### Distance to the site's neighbours and change in volume per atom of selected point defects in crystals that contain boron

Below are 8 point defects in crystals that contain boron with their distance to the site's neighbours and change in volume per atom. The values come from PBE calculations in the unnamed plane-wave code.

```
crystal    crystal structure                      defect  mean distance to neighbours (Å)  change in volume (%)
TiB                     Pnma   C-doped, cell of 32 atoms                            1.734                 −0.93
LaYRh6B2              P4/mmm                    16.7% Ir                            2.124                  0.28
FeNiB2                Pmn2_1                      25% Mn                            2.132                  1.18
InB3Sb2P2                R3m  Mg-doped, cell of 32 atoms                            2.409                 −1.33
AlBP2                   P3m1  Sc-doped, cell of 36 atoms                            2.425                  0.68
Ta2VB6                  R-3m  Mo-doped, cell of 36 atoms                            2.433                  0.75
Al2FeB6                 R-3m                      25% Ge                            2.434                  3.32
B2Te5                   I4/m  Ge-doped, cell of 28 atoms                            2.697                  2.62
```

There is a general tendency for the change in volume per atom to increase with the distance to the site's neighbours. The tendency does not hold for Mg-doped InB3Sb2P2 and LaYRh6B2 with 16.7% Ir. Although Mg-doped InB3Sb2P2 has the larger distance to the site's neighbours of the two (2.409 Å, 2.124 Å), its change in volume per atom of −1.33 % is smaller than the 0.28 % of LaYRh6B2 with 16.7% Ir. Likewise, Sc-doped AlBP2 and FeNiB2 with 25% Mn do not follow the pattern. Sc-doped AlBP2 has the larger distance to the site's neighbours, 2.425 Å against 2.132 Å. Its change in volume per atom, however, is smaller than the one obtained for FeNiB2 with 25% Mn: 0.68 % compared with 1.18 %. Mo-doped Ta2VB6 and Al2FeB6 with 25% Ge have nearly the same distance to the site's neighbours (2.433 Å and 2.434 Å) but clearly different changes in volume per atom (0.75 % and 3.32 %). The largest change in volume per atom belongs to Al2FeB6 with 25% Ge (3.32 %) and the smallest to Mg-doped InB3Sb2P2 (−1.33 %).